**Band gap, ionisation energy and electron affinity for a set of films with (010) faces**

GPAW calculations with HSE06@PBE gave the band gap, ionisation energy and electron affinity of the 12 films with (010) faces in the table. Before the property calculations, each structure was relaxed with PBEsol.

| crystal | crystal structure | film | band gap (eV) | ionisation energy (eV) | electron affinity (eV) |
|---|---|---|---|---|---|
| MgSiN2(010) | Pna2_1 | 12.9 Å | 4.3 | 6.42 | 2.11 |
| Ge5Te3S2(010) | Cm | 6.0 Å | 0.9 | 4.92 | 4.02 |
| CaHgF4(010) | Cmmm | 11.1 Å | 3.8 | 8.54 | 4.71 |
| GaInN2(010) | Cm | 8.4 Å | 1.7 | 6.20 | 4.47 |
| YTaO4(010) | P2_1/c | 9.9 Å | 5.5 | 8.59 | 3.09 |
| GaAl3N4(010) | Cm | 6.3 Å | 3.8 | 6.77 | 2.93 |
| CaC2(010) | C2/c | 6.1 Å | 3.2 | 5.78 | 2.56 |
| Pb3TeSe2(010) | P2_1/m | 8.8 Å | 1.4 | 5.01 | 3.63 |
| Li3Al2GaO6(010) | C2/m | 8.5 Å | 5.1 | 7.36 | 2.30 |
| AgBi2S3Cl(010) | P2_1/m | 6.0 Å | 1.9 | 6.09 | 4.19 |
| MgCd2Te3(010) | Imm2 | 20.6 Å | 2.2 | 5.94 | 3.70 |
| LaSbO4(010) | Pbcn | 19.4 Å | 4.4 | 6.49 | 2.07 |

No crystal in the table exceeds YTaO4(010) in band gap (5.5 eV), and none falls below Ge5Te3S2(010) (0.9 eV). Crystals with a larger band gap tend to have a higher ionisation energy. The tendency fails for CaC2(010) compared with GaInN2(010). Its band gap is larger (3.2 eV against 1.7 eV), but its ionisation energy is lower (5.78 eV against 6.20 eV).